The following table holds the distance to the site's neighbours and change in volume per atom of 12 point defects in crystals that contain scandium. Each value was obtained from a PET-MAD-S 1.6 calculation in UPET 0.3.1.

| crystal | crystal structure | defect | mean distance to neighbours (Å) | change in volume (%) |
|---|---|---|---|---|
| Y2Sc2InN5 | R3m | 12.5% Ti | 2.212 | -1.723 |
| Mg2Sc | P6_3/mmc | Ag-doped, cell of 24 atoms | 3.170 | -1.696 |
| YSc5N6 | P-3m1 | Al-doped, cell of 36 atoms | 2.161 | -1.198 |
| YSc2In2N5 | R3m | 16.7% Ti | 2.177 | -0.666 |
| Sc2GaN3 | Cmc2_1 | Mg-doped, cell of 36 atoms | 2.207 | -0.651 |
| YSc2N3 | Immm | Ga-doped, cell of 30 atoms | 2.315 | -0.499 |
| Sc3AlC | Pm-3m | 12.5% Ga | 3.169 | -0.373 |
| Sc8CN3 | R-3m | Hf-doped, cell of 24 atoms | 2.173 | -0.146 |
| Sc3InN | Pm-3m | 12.5% Pb | 3.173 | 0.151 |
| Sc4InN3 | P6_3/mmc | Zr-doped, cell of 48 atoms | 2.178 | 0.207 |
| YSc3Al2N6 | Pmm2 | 16.7% O | 2.250 | 0.216 |
| Sc2GaInN4 | P3m1 | Se-doped, cell of 32 atoms | 2.536 | 4.203 |

No clear trend links the distance to the site's neighbours to the change in volume per atom here. Averaged over the 5 crystals that contain yttrium, the distance to the site's neighbours is 2.223 Å. For the remaining crystals the mean is 2.658 Å. Of all crystals in the table, Sc3InN with 12.5% Pb has the largest distance to the site's neighbours, at 3.173 Å. The smallest distance to the site's neighbours belongs to Al-doped YSc5N6, at 2.161 Å.